## Maximum atomic spin moment and gap between filled and empty levels across a set of point defects in crystals that contain gallium

Calculations with PBE+D3(BJ) in SIESTA 5.4.2 provide the maximum atomic spin moment and gap between filled and empty levels of the 11 point defects in crystals that contain gallium gathered in the table below. It should be said that the structures were not relaxed in these calculations but had been relaxed beforehand with PBEsol.

```
crystal    crystal structure                                      defect  max. spin moment of an atom (μB)  gap between filled and empty levels (eV)
GaInN2                  P3m1  In vacancy (site 1 of 3), cell of 35 atoms                             0.695                                     0.000
AlGa5N6                 P31m  Ga vacancy (site 1 of 2), cell of 35 atoms                             0.657                                     0.145
AlGa2N3                   Cm  Ga vacancy (site 1 of 4), cell of 23 atoms                             0.620                                     0.000
Al2GaInO6                 R3                                     8.33% N                             0.620                                     0.364
Al2GaN3                 P3m1  Al vacancy (site 1 of 2), cell of 23 atoms                             0.613                                     0.122
GaN                 wurtzite                Ga vacancy, cell of 35 atoms                             0.582                                     0.151
GaInO3              P6_3/mmc                Ga vacancy, cell of 29 atoms                             0.496                                     0.000
AlGaIn2O6              P-6m2                In vacancy, cell of 29 atoms                             0.361                                     0.024
GaAl3N4                P-43m                  Si-doped, cell of 32 atoms                             0.361                                     0.000
GaNO4                    I-4                  Sn-doped, cell of 24 atoms                             0.312                                     0.180
AlGa4As5                 R3m  As vacancy (site 4 of 5), cell of 39 atoms                             0.174                                     0.000
```

A similar maximum atomic spin moment does not imply a similar gap between filled and empty levels, as Al2GaInO6 with 8.33% N and the Al vacancy in Al2GaN3 show: their maximum atomic spin moments of 0.620 μB and 0.613 μB nearly coincide, while their gaps between filled and empty levels are 0.364 eV and 0.122 eV. The maximum atomic spin moment and the gap between filled and empty levels of these crystals do not appear to be related in any clear way.